### Calculated electron affinity, minimum direct gap and ionisation energy of films with (110) faces

Listed below are 14 films with (110) faces with their electron affinity, minimum direct gap and ionisation energy. These are calculated values, obtained with PBEsol in VASP 6.6.1. Before these calculations, the structures were relaxed with PBE.

```json
[
  {"crystal": "TlAs(110)", "crystal structure": "–", "film": "9 Å, As at the surface", "electron affinity (eV)": 4.5, "minimum direct gap (eV)": 0.260, "ionisation energy (eV)": 4.714},
  {"crystal": "Sn4PbTe5(110)", "crystal structure": "I4/mmm", "film": "9.7 Å", "electron affinity (eV)": 3.9, "minimum direct gap (eV)": 0.395, "ionisation energy (eV)": 4.338},
  {"crystal": "ZnGeP2(110)", "crystal structure": "I-42d", "film": "5.8 Å", "electron affinity (eV)": 5.1, "minimum direct gap (eV)": 0.427, "ionisation energy (eV)": 5.428},
  {"crystal": "Ge(110)", "crystal structure": "diamond", "film": "10.2 Å, H-capped", "electron affinity (eV)": 3.8, "minimum direct gap (eV)": 0.846, "ionisation energy (eV)": 4.369},
  {"crystal": "ScAlN2(110)", "crystal structure": "P4/mmm", "film": "6.5 Å", "electron affinity (eV)": 2.5, "minimum direct gap (eV)": 1.198, "ionisation energy (eV)": 3.690},
  {"crystal": "SiC(110)", "crystal structure": "zinc blende", "film": "20.1 Å, H-capped", "electron affinity (eV)": 3.6, "minimum direct gap (eV)": 1.477, "ionisation energy (eV)": 5.026},
  {"crystal": "AlP(110)", "crystal structure": "zinc blende", "film": "15.6 Å", "electron affinity (eV)": 4.5, "minimum direct gap (eV)": 1.608, "ionisation energy (eV)": 5.706},
  {"crystal": "AlCuS2(110)", "crystal structure": "I-42d", "film": "9.4 Å", "electron affinity (eV)": 4.1, "minimum direct gap (eV)": 1.701, "ionisation energy (eV)": 5.596},
  {"crystal": "Cd2As2O7(110)", "crystal structure": "C2/m", "film": "16.7 Å", "electron affinity (eV)": 5.7, "minimum direct gap (eV)": 1.818, "ionisation energy (eV)": 7.293},
  {"crystal": "NbBO4(110)", "crystal structure": "I4_1/amd", "film": "4.4 Å", "electron affinity (eV)": 5.5, "minimum direct gap (eV)": 2.452, "ionisation energy (eV)": 7.838},
  {"crystal": "AlN(110)", "crystal structure": "zinc blende", "film": "6.2 Å", "electron affinity (eV)": 3.4, "minimum direct gap (eV)": 2.624, "ionisation energy (eV)": 5.796},
  {"crystal": "CdF2(110)", "crystal structure": "fluorite", "film": "3.9 Å", "electron affinity (eV)": 4.8, "minimum direct gap (eV)": 3.159, "ionisation energy (eV)": 7.872},
  {"crystal": "CsTlBrCl(110)", "crystal structure": "P4mm", "film": "3.4 Å", "electron affinity (eV)": 2.0, "minimum direct gap (eV)": 3.276, "ionisation energy (eV)": 5.264},
  {"crystal": "RbNaICl(110)", "crystal structure": "P4mm", "film": "9.7 Å", "electron affinity (eV)": 1.9, "minimum direct gap (eV)": 3.943, "ionisation energy (eV)": 5.740}
]
```

Of the crystals in the table, RbNaICl(110) has the largest minimum direct gap, at 3.943 eV, and TlAs(110) has the smallest minimum direct gap, at 0.260 eV. Crystals with a larger minimum direct gap tend, on the whole, to have a higher ionisation energy as well. For CsTlBrCl(110) and Cd2As2O7(110) the tendency is reversed. The minimum direct gap is 3.276 eV for CsTlBrCl(110) and 1.818 eV for Cd2As2O7(110), while the ionisation energy is 5.264 eV and 7.293 eV, so that the ionisation energy of CsTlBrCl(110) is lower despite its larger minimum direct gap.